This table covers 13 crystals of space group P6_3/mmc. Their band gaps were calculated in Quantum ESPRESSO at the LDA level. Structural relaxation was done separately, with r2SCAN+D3(BJ). The mean atomic mass is not a calculated result but follows from the formula.

| crystal | band gap (eV) | mean atomic mass (u) |
|---|---|---|
| InTe | 0.18 | 121.21 |
| WSe2 | 0.93 | 113.93 |
| InSe | 0.21 | 96.90 |
| RuSe2 | 0.00 | 86.34 |
| MoSe2 | 0.80 | 84.63 |
| TaS2 | 0.00 | 81.69 |
| InS | 0.62 | 73.44 |
| CuSe | 0.00 | 71.26 |
| RuS2 | 0.00 | 55.06 |
| MoS2 | 0.81 | 53.36 |
| NbS2 | 0.00 | 52.34 |
| GeS2 | 0.00 | 45.58 |
| ScHO2 | 3.59 | 19.49 |

Down the group, the band gap falls at every step: InS 0.62 eV, InSe 0.21 eV, InTe 0.18 eV. In this table, mean atomic mass and band gap show no clear relation.